None of the values in this table are measured. The maximum shift of a host atom and outward shift of the neighbours of these 7 point defects in crystals that contain zinc come from SevenNet-0 calculations carried out in SevenNet.

```
crystal,crystal structure,defect,max. shift of a host atom (Å),mean outward shift of neighbours (Å)
ZnCdSn2O6,R3,"Sn vacancy (site 1 of 2), cell of 39 atoms",0.26,0.220
ZnHgS2,Cm,"Hg-on-Zn antisite (site 1 of 3), cell of 36 atoms",0.20,0.191
ZnCdO2,Cm,"Cd-on-Zn antisite (site 2 of 3), cell of 36 atoms",0.20,0.183
Zn2SeS,P-4m2,"Zn-on-S antisite, cell of 32 atoms",0.11,0.101
Zn4SO3,P-43m,"O vacancy, cell of 31 atoms",0.29,-0.050
Zn2CdO3,P3m1,"O vacancy (next to 1 Cd and 3 Zn), cell of 23 atoms",0.47,-0.060
HgZnTe2,P3m1,"Te vacancy (site 3 of 6), cell of 35 atoms",0.87,-0.446
```

The largest maximum shift of a host atom in the table belongs to the Te vacancy in HgZnTe2, at 0.87 Å, and the smallest to the Zn-on-S antisite in Zn2SeS, at 0.11 Å. As a rule, the crystals with a larger maximum shift of a host atom have a smaller outward shift of the neighbours, though the rule is not strict. The Sn vacancy in ZnCdSn2O6 and the Zn-on-S antisite in Zn2SeS run against this: the Sn vacancy in ZnCdSn2O6 has the larger maximum shift of a host atom (0.26 Å against 0.11 Å), yet its outward shift of the neighbours is larger (0.220 Å against 0.101 Å). If we split the table, the 3 crystals that contain sulfur average 0.20 Å in maximum shift of a host atom, and the rest average 0.45 Å.